**Maximum gap near the Fermi level and maximum atomic spin moment of point defects in crystals that contain nitrogen**

For 8 point defects in crystals that contain nitrogen, we calculated the maximum gap near the Fermi level and maximum atomic spin moment. The calculations used r2SCAN+rVV10 and were carried out in the unnamed plane-wave code. These calculations start from structures relaxed with r2SCAN.

| crystal | crystal structure | defect | max. gap near the Fermi level (eV) | max. spin moment of an atom (μB) |
|---|---|---|---|---|
| Al3BN4 | Cmc2_1 | Zn-doped, cell of 48 atoms | 4.00 | 0.1 |
| CaCN2 | R-3m | Cu interstitial, cell of 53 atoms | 1.95 | 0.0 |
| Ge3N4 | P31c | N vacancy (site 2 of 4), cell of 27 atoms | 1.54 | 0.1 |
| Sc3AlGa2N6 | Cm | Ga vacancy (site 1 of 2), cell of 35 atoms | 1.43 | 0.6 |
| ScAl2N3 | P6_3mc | N vacancy (next to 1 Al and 3 Sc), cell of 47 atoms | 1.21 | 0.1 |
| Al2Ga3InN6 | Cm | 16.7% Mn | 0.67 | 3.2 |
| Ge2SnN4 | P2_1/m | Ge vacancy (site 1 of 2), cell of 27 atoms | 0.42 | 0.7 |
| InN | wurtzite | 6.25% Mn | 0.33 | 3.4 |

- Of all the crystals here, InN with 6.25% Mn has the largest maximum atomic spin moment, at 3.4 μB. The Cu interstitial in CaCN2 has the smallest, at 0.0 μB.
- The maximum atomic spin moment and the maximum gap near the Fermi level mostly pull in opposite directions. A larger maximum atomic spin moment usually comes with a smaller maximum gap near the Fermi level.
- Zn-doped Al3BN4 and the Cu interstitial in CaCN2 break the pattern. The maximum atomic spin moment of Zn-doped Al3BN4, 0.1 μB, is larger than the 0.0 μB of the Cu interstitial in CaCN2. Even so, its maximum gap near the Fermi level is larger: 4.00 eV against 1.95 eV.